### The net spin moment per atom and volume per atom of crystals that contain chromium

Calculations with PBE+U in VASP 6.6.1 gave the net spin moment per atom and volume per atom of 11 crystals that contain chromium. The table below shows the results.

```
crystal,structure,net moment per atom (μB),volume per atom (Å³)
Na5Cr5Fe2O12,C2,0.1,10.63
LiCrRhO4,Imma,0.3,10.87
CrGaNi2O5,P6_3/mmc,0.0,11.08
NaCrFeO4,P4_322,0.4,11.20
LiCrFeF6,C2/c,0.1,11.46
Cr3SnO7,P2_1/m,0.7,11.48
Sr3Ti4Cr2O15,C2,0.2,12.51
CaCrGeO4,Pnma,0.0,13.88
Na2CrCuF6,Pnnm,0.3,13.97
BaVCrO4,Pmmn,0.0,14.23
CaCr2Ga2O7,C2/c,0.5,14.45
```

The net spin moment per atom does not follow the volume per atom in any clear way here. With a volume per atom of 13.88 Å³, CaCrGeO4 is close to Na2CrCuF6 at 13.97 Å³. Yet the net spin moment per atom of CaCrGeO4 is 0.0 μB, against 0.3 μB for Na2CrCuF6.